Here are the ionisation energy and electron affinity I got for 11 films with (11-20) faces. All values were calculated in GPAW with PW91. The crystal structures had been relaxed with PBE before these calculations.

<table>
<tr><th>crystal</th><th>crystal structure</th><th>film</th><th>ionisation energy (eV)</th><th>electron affinity (eV)</th></tr>
<tr><td>K4ZnP2(11-20)</td><td>R-3m</td><td>14.2 Å</td><td>2.8</td><td>2.34</td></tr>
<tr><td>Ga2PN(11-20)</td><td>P3m1</td><td>3.6 Å</td><td>5.4</td><td>3.10</td></tr>
<tr><td>NaCoO2(11-20)</td><td>R-3m</td><td>5.9 Å</td><td>3.4</td><td>3.40</td></tr>
<tr><td>AgBiS2(11-20)</td><td>R-3m</td><td>4.0 Å</td><td>4.9</td><td>3.49</td></tr>
<tr><td>Al4Ga6Bi5Sb5(11-20)</td><td>–</td><td>9 Å, Bi at the surface</td><td>4.1</td><td>3.51</td></tr>
<tr><td>GaAlP2(11-20)</td><td>P3m1</td><td>9.7 Å</td><td>5.6</td><td>3.85</td></tr>
<tr><td>Si3Ge4C(11-20)</td><td>P3m1</td><td>3.8 Å</td><td>4.8</td><td>4.29</td></tr>
<tr><td>In2AsP(11-20)</td><td>R3m</td><td>6.4 Å</td><td>5.1</td><td>4.48</td></tr>
<tr><td>GaInS3(11-20)</td><td>R3c</td><td>12.9 Å</td><td>6.2</td><td>4.87</td></tr>
<tr><td>Li2TaSbO6(11-20)</td><td>R-3</td><td>7.8 Å</td><td>7.1</td><td>5.16</td></tr>
<tr><td>Ga2S3(11-20)</td><td>R-3c</td><td>12.4 Å</td><td>6.5</td><td>5.33</td></tr>
</table>

In terms of ionisation energy, Li2TaSbO6(11-20) was at the top with 7.1 eV and K4ZnP2(11-20) at the bottom with 2.8 eV. There was a general tendency for a larger electron affinity to go with a higher ionisation energy. Al4Ga6Bi5Sb5(11-20) and Ga2PN(11-20) did not fit this. The electron affinity of Al4Ga6Bi5Sb5(11-20) was larger (3.51 eV against 3.10 eV), but its ionisation energy was lower, 4.1 eV against 5.4 eV.